Table of shear modulus, transverse speed of sound and longitudinal speed of sound for crystals of space group P4/mmm

We calculated the shear modulus, transverse speed of sound and longitudinal speed of sound of 10 crystals of space group P4/mmm with SevenNet-0. The runs were done in SevenNet 0.13.0. The table shows the results.

```json
[
  {"crystal": "Co6NiPt", "shear modulus (GPa)": 63.2, "transverse speed of sound (km/s)": 2.41, "longitudinal speed of sound (km/s)": 5.1},
  {"crystal": "TiTaCo6", "shear modulus (GPa)": 59.6, "transverse speed of sound (km/s)": 2.42, "longitudinal speed of sound (km/s)": 5.2},
  {"crystal": "MnFe3Ni12", "shear modulus (GPa)": 56.9, "transverse speed of sound (km/s)": 2.56, "longitudinal speed of sound (km/s)": 5.4},
  {"crystal": "SrHf2PbO6", "shear modulus (GPa)": 87.4, "transverse speed of sound (km/s)": 3.17, "longitudinal speed of sound (km/s)": 5.7},
  {"crystal": "Sr2ZrTaO6", "shear modulus (GPa)": 71.5, "transverse speed of sound (km/s)": 3.35, "longitudinal speed of sound (km/s)": 6.3},
  {"crystal": "BaSr2Hf3O9", "shear modulus (GPa)": 96.3, "transverse speed of sound (km/s)": 3.55, "longitudinal speed of sound (km/s)": 6.2},
  {"crystal": "Mg2ZrTiO6", "shear modulus (GPa)": 59.0, "transverse speed of sound (km/s)": 3.99, "longitudinal speed of sound (km/s)": 8.3},
  {"crystal": "Sc3InN4", "shear modulus (GPa)": 104.8, "transverse speed of sound (km/s)": 4.42, "longitudinal speed of sound (km/s)": 7.9},
  {"crystal": "Sc3GaN4", "shear modulus (GPa)": 124.8, "transverse speed of sound (km/s)": 5.05, "longitudinal speed of sound (km/s)": 8.9},
  {"crystal": "Sc3AlN4", "shear modulus (GPa)": 123.4, "transverse speed of sound (km/s)": 5.43, "longitudinal speed of sound (km/s)": 9.6}
]
```

Crystals with a higher transverse speed of sound mostly have a higher shear modulus. Compare Mg2ZrTiO6 and SrHf2PbO6. Mg2ZrTiO6 has a higher transverse speed of sound, 3.99 km/s against 3.17 km/s. Yet its shear modulus is lower, 59.0 GPa against 87.4 GPa. MnFe3Ni12 and Co6NiPt are another exception. MnFe3Ni12 has the higher transverse speed of sound (2.56 km/s against 2.41 km/s), but its shear modulus is lower: 56.9 GPa against 63.2 GPa. Consider Sc3AlN4 123.4 GPa, Sc3GaN4 124.8 GPa, Sc3InN4 104.8 GPa. One element goes down a group from each crystal to the next. The shear modulus does not change in one direction. The 3 crystals that contain nitrogen have a mean shear modulus of 117.7 GPa. The others have a mean of 70.6 GPa.